## Table of elastic constant C33 and transverse speed of sound for crystals of space group P4/mmm

This table gives calculated elastic constant C33 and transverse speed of sound for 18 crystals of space group P4/mmm. The method is MACE-MPA-0, and the calculations were done in MACE 0.3.16.

| crystal | C33 (GPa) | transverse speed of sound (km/s) |
|---|---|---|
| Fe2Co2N | 393 | 3.5 |
| Co2NiIr | 356 | 3.2 |
| CoPt | 308 | 2.7 |
| Al2CuRh3 | 275 | 3.3 |
| NiAgPt2 | 224 | 2.0 |
| Ta3Co2Cu | 213 | 1.9 |
| Mg2TaPt3 | 209 | 2.3 |
| Ba2NbAlO6 | 194 | 3.9 |
| BaTiSO2 | 190 | 3.5 |
| Li2BiSbS4 | 161 | 2.7 |
| NiCu2Ag | 149 | 2.3 |
| AlInAu6 | 129 | 0.7 |
| InNiCuAg | 108 | 1.7 |
| CdHgS2 | 96 | 1.8 |
| MgSnSe2 | 89 | 2.1 |
| LaIn2Sn | 68 | 2.0 |
| NaNdBiI | 63 | 1.7 |
| ZnSiBi2 | 62 | 0.9 |

The transverse speed of sound mostly follows the elastic constant C33. A higher elastic constant C33 usually comes with a higher transverse speed of sound. Not every crystal fits. CoPt has the higher elastic constant C33 (308 GPa, against 194 GPa for Ba2NbAlO6) but the lower transverse speed of sound (2.7 km/s, against 3.9 km/s). The 4 crystals that contain cobalt have a mean elastic constant C33 of 318 GPa. For the others, the mean is 144 GPa.